# Calculated distance to the site's neighbours and change in volume per atom of point defects in crystals that contain oxygen

Listed here are 10 point defects in crystals that contain oxygen together with their distance to the site's neighbours and change in volume per atom, each obtained from a SevenNet-l3i5+D3(BJ) calculation in SevenNet 0.13.0.

| crystal | crystal structure | defect | mean distance to neighbours (Å) | change in volume (%) |
|---|---|---|---|---|
| SrSiO3 | P-1 | Se-doped, cell of 30 atoms | 2.18 | 7.92 |
| AlBiO3 | R3c | Ge-doped, cell of 40 atoms | 1.90 | 0.09 |
| SrRu2O6 | P-31m | Se-doped, cell of 27 atoms | 2.40 | 1.62 |
| Ga4GeO8 | C2/m | Hg-doped, cell of 26 atoms | 2.22 | 4.72 |
| SrTiGeO5 | P2_1/c | Ga-doped, cell of 32 atoms | 1.85 | 0.32 |
| SrTiO3 | I4/mcm | Sb-doped, cell of 40 atoms | 1.97 | 1.01 |
| ScInCu2O4 | P-3m1 | 25% N | 1.77 | 0.91 |
| ZnSn3O4 | Pmm2 | F-doped, cell of 32 atoms | 2.13 | 0.15 |
| GaInCu2O4 | Pnnm | 12.5% Cl | 2.47 | 6.29 |
| MgCdSn2O6 | R3 | 8.33% N | 2.16 | 1.17 |

The change in volume per atom is largest for Se-doped SrSiO3 and smallest for Ge-doped AlBiO3, with values of 7.92 % and 0.09 %. In general, the change in volume per atom tends to be larger where the distance to the site's neighbours is larger, though not in every case. For Ge-doped AlBiO3 (distance to the site's neighbours 1.90 Å, change in volume per atom 0.09 %) and ScInCu2O4 with 25% N (distance to the site's neighbours 1.77 Å, change in volume per atom 0.91 %), the tendency fails: the larger distance to the site's neighbours belongs to Ge-doped AlBiO3, yet its change in volume per atom is smaller. Although their distances to the site's neighbours are close (2.18 Å for Se-doped SrSiO3, 2.16 Å for MgCdSn2O6 with 8.33% N), the changes in volume per atom of Se-doped SrSiO3 and MgCdSn2O6 with 8.33% N differ clearly: 7.92 % against 1.17 %.